# Results table: maximum shift of a host atom and outward shift of the neighbours of point defects in crystals that contain titanium

The table below lists the maximum shift of a host atom and outward shift of the neighbours of 19 point defects in crystals that contain titanium, calculated with MACE-MPA-0 in MACE 0.3.16.

| crystal | crystal structure | defect | max. shift of a host atom (Å) | mean outward shift of neighbours (Å) |
|---|---|---|---|---|
| Hf3TiN4 | Pm-3m | N vacancy (next to 4 Hf and 2 Ti), cell of 31 atoms | 0.086 | 0.0 |
| HfTi2N3 | P-3m1 | Hf vacancy, cell of 23 atoms | 0.108 | 0.1 |
| Sr2TiMnO6 | Fm-3m | O vacancy, cell of 39 atoms | 0.179 | 0.1 |
| SrCaTi2O6 | I-42m | Sr-on-Ca antisite, cell of 40 atoms | 0.130 | 0.1 |
| Ti5Ge3 | P6_3/mcm | Ti vacancy (8-fold site), cell of 31 atoms | 0.074 | -0.1 |
| TiTaAl6 | Cmmm | Al vacancy (site 1 of 3), cell of 31 atoms | 0.041 | 0.0 |
| ZrTi3N4 | Pm-3m | Zr-on-Ti antisite, cell of 32 atoms | 0.067 | 0.1 |
| HfTiN2 | C2 | Ti vacancy (site 1 of 3), cell of 35 atoms | 0.093 | 0.1 |
| Ti2NbCN2 | P3m1 | C vacancy, cell of 23 atoms | 0.096 | 0.1 |
| HfTi6N7 | C2/m | Hf-on-Ti antisite (site 2 of 3), cell of 28 atoms | 0.051 | 0.0 |
| Zr2TiN3 | P2/m | Zr vacancy (site 3 of 3), cell of 23 atoms | 0.128 | 0.1 |
| Ba2SrTi3O9 | Amm2 | O vacancy (site 5 of 5), cell of 29 atoms | 0.195 | 0.1 |
| ZrHfTi2O8 | P2 | Hf-on-Ti antisite (site 1 of 2), cell of 24 atoms | 0.139 | 0.1 |
| ZrTi3O8 | P2/m | O vacancy (site 2 of 4), cell of 47 atoms | 0.296 | 0.3 |
| Li2TiO3 | C2/c | Li vacancy (site 2 of 2), cell of 35 atoms | 0.182 | 0.1 |
| TiSnPb2O6 | I4mm | O vacancy (site 2 of 3), cell of 29 atoms | 0.713 | 0.2 |
| Ti4CN3 | P4/mmm | C-on-N antisite (site 2 of 2), cell of 32 atoms | 0.033 | 0.0 |
| ZrHf2TiO8 | P-42m | O vacancy (3-fold site), cell of 23 atoms | 0.212 | 0.1 |
| HfTiCN | P4/mmm | Ti vacancy, cell of 31 atoms | 0.109 | 0.1 |

By and large, maximum shift of a host atom increases along with outward shift of the neighbours across these crystals. Against the tendency, the Al vacancy in TiTaAl6 shows a larger outward shift of the neighbours than the Ti vacancy in Ti5Ge3 (0.0 Å vs. -0.1 Å), while its maximum shift of a host atom is smaller (0.041 Å vs. 0.074 Å). The Zr-on-Ti antisite in ZrTi3N4 and the N vacancy in Hf3TiN4 form a further exception. The Zr-on-Ti antisite in ZrTi3N4 has the larger outward shift of the neighbours (0.1 Å against 0.0 Å), yet its maximum shift of a host atom (0.067 Å) is smaller than that of the N vacancy in Hf3TiN4 (0.086 Å). Splitting the table, the 8 crystals that contain oxygen average 0.256 Å in maximum shift of a host atom, while the remaining ones average 0.081 Å. Of all entries, the O vacancy in TiSnPb2O6 has the largest maximum shift of a host atom at 0.713 Å, while the C-on-N antisite in Ti4CN3 has the smallest at 0.033 Å.